### Films that contain strontium compared by band gap and ionisation energy

Values of band gap and ionisation energy were computed with PBEsol in Quantum ESPRESSO 7.5 for 7 films that contain strontium. They are listed below.

| crystal | crystal structure | film | band gap (eV) | ionisation energy (eV) |
|---|---|---|---|---|
| Sr10Br2N5F3(001) | – | 13 Å, Br at the surface | 1.107 | 3.825 |
| SrZn2SbAs(11-20) | P3m1 | 6.5 Å | 0.589 | 3.857 |
| BaSrHgAs2(11-20) | P3m1 | 9.2 Å | 0.826 | 3.883 |
| Sr3Al2O6(101) | I4/mmm | 3.7 Å | 2.708 | 4.938 |
| CsSrBr3(100) | Pnma | 8.4 Å | 4.213 | 6.554 |
| SrF2(110) | – | 8 Å, Sr at the surface | 5.641 | 6.616 |
| SrCaF4(110) | – | 8 Å, Ca at the surface | 5.683 | 6.896 |

SrCaF4(110) has the highest ionisation energy (6.896 eV) and Sr10Br2N5F3(001) the lowest (3.825 eV). For most crystals in the table, a higher ionisation energy corresponds to a larger band gap. The trend is broken by SrZn2SbAs(11-20) and Sr10Br2N5F3(001). With 3.857 eV, SrZn2SbAs(11-20) has a higher ionisation energy than Sr10Br2N5F3(001) with 3.825 eV, but the band gap of SrZn2SbAs(11-20) (0.589 eV) is smaller than that of Sr10Br2N5F3(001) (1.107 eV).